**Table of minimum direct gaps for crystals of space group P3m1**

GPAW was used with r2SCAN to calculate the minimum direct gaps of 11 crystals of space group P3m1. The table gives the results. The structures used here come from an earlier relaxation with PBEsol. Unlike the other columns, the mean atomic mass is fixed by the formula. It was not calculated.

```
crystal,minimum direct gap (eV),mean atomic mass (u)
AlB3P2N2,0.95,19
ZrSiC2,0.53,36
YScO3,4.57,36
Al2GaInN4,1.52,37
AlGa5N6,2.78,38
AlAgS2,2.52,50
Al4Ga2As5N,0.16,53
LaYO3,4.89,55
Zn5HgS6,1.47,60
Ba2NiPtO6,1.40,62
Zn2Sn2SeS3,1.43,68
```

LaYO3 has the largest minimum direct gap in the table, at 4.89 eV. Al4Ga2As5N has the smallest, at 0.16 eV. Knowing the mean atomic mass of a crystal in this table says little about its minimum direct gap. Split the table in two. The 3 crystals that contain oxygen average 3.62 eV in minimum direct gap. The others average 1.42 eV.